# Computed lattice parameter a and density: crystals of space group Pm-3m that contain oxygen

Using the unnamed code with HSE06, we computed lattice parameter a and density for 11 crystals of space group Pm-3m that contain oxygen. The values follow. The mean atomic mass is taken from the formula rather than computed.

| crystal | a (Å) | mean atomic mass (u) | density (g/cm³) |
|---|---|---|---|
| Cd3HgO4 | 4.75 | 75.2 | 9.35 |
| La3InO | 5.08 | 109.5 | 6.95 |
| Sr3CdO4 | 5.05 | 54.9 | 5.67 |
| Ba3GaO | 5.44 | 99.5 | 5.13 |
| Y3ScO | 4.88 | 65.5 | 4.67 |
| Sr3GaO | 5.14 | 69.7 | 4.26 |
| Sc4O | 4.56 | 39.2 | 3.43 |
| Ca3GeO | 4.72 | 41.8 | 3.30 |
| MgSc3O | 4.48 | 35.0 | 3.24 |
| Ca3GaO | 4.80 | 41.2 | 3.10 |
| Ca3SiO | 4.70 | 32.9 | 2.62 |

Where the mean atomic mass is higher, the lattice parameter a is usually larger too. An exception: Cd3HgO4 has the higher mean atomic mass (75.2 u against 54.9 u for Sr3CdO4) but a smaller lattice parameter a (4.75 Å against 5.05 Å). The largest lattice parameter a belongs to Ba3GaO (5.44 Å), the smallest to MgSc3O (4.48 Å). The lattice parameter a grows steadily down the group (Ca3GaO 4.80 Å, Sr3GaO 5.14 Å, Ba3GaO 5.44 Å). Mean lattice parameter a: 5.13 Å for the 3 crystals that contain gallium, 4.78 Å for the others.